Minimum direct gap and effective electron mass of crystals that contain sulfur

Given below are minimum direct gap and effective electron mass of 12 crystals that contain sulfur, as calculated with TPSS using VASP 6.6.1.

| crystal | structure | minimum direct gap (eV) | electron mass (mₑ) |
|---|---|---|---|
| Zn4TeSeS2 | Pmm2 | 1.3 | 0.13 |
| Zn2CdS3 | P3m1 | 1.6 | 0.16 |
| MgCd2Se2S | P3m1 | 1.1 | 0.21 |
| In2TeS2 | I4_1md | 1.7 | 0.25 |
| KSbS2 | R-3m | 1.5 | 0.25 |
| Ga2TeS2 | I4_1md | 2.3 | 0.44 |
| Hf2SN2 | P-3m1 | 2.0 | 0.44 |
| Al2TeS2 | I4_1md | 3.0 | 0.48 |
| MgSO4 | I-4 | 6.0 | 0.61 |
| SnSO3 | P2_1/m | 2.9 | 0.62 |
| AlPS4 | I-4 | 2.8 | 0.89 |
| ScPS4 | I-4 | 1.7 | 1.45 |

A larger effective electron mass mostly goes with a larger minimum direct gap here. Against this trend, the minimum direct gap of ScPS4 (1.7 eV) is smaller than that of Al2TeS2 (3.0 eV), even though the effective electron mass of ScPS4 (1.45 mₑ) is larger than that of Al2TeS2 (0.48 mₑ). Of all entries, ScPS4 has the largest effective electron mass (1.45 mₑ) and Zn4TeSeS2 the smallest (0.13 mₑ). Down one group of the periodic table, with all else fixed, the effective electron mass decreases steadily: Al2TeS2 0.48 mₑ, Ga2TeS2 0.44 mₑ, In2TeS2 0.25 mₑ.